What follows is a table of minimum direct gaps for 6 crystals of three elements, computed with r2SCAN in GPAW 26.7.0. Before these runs, all structures were relaxed with PBE. Mean atomic masses are taken from the formulas rather than calculated.

```
crystal      structure  mean atomic mass (u)  minimum direct gap (eV)
Si5SnC6           P31m                 27.60                      2.8
K8SeO3           Pm-3m                 36.65                      1.8
Zr3HfO8             P1                 48.35                      4.2
Sr2In2O5          Ima2                 53.88                      1.4
LiCdAs    half-Heusler                 64.76                      0.3
ScCoTe    half-Heusler                 77.16                      1.4
```

- In general, a higher mean atomic mass goes with a smaller minimum direct gap in this table.
- Not every crystal follows the trend. For Zr3HfO8 the mean atomic mass is 48.35 u, higher than the 27.60 u of Si5SnC6, and still its minimum direct gap (4.2 eV) is larger than that of Si5SnC6 (2.8 eV).
- Of all entries, Zr3HfO8 shows the largest minimum direct gap, 4.2 eV, and LiCdAs the smallest, 0.3 eV.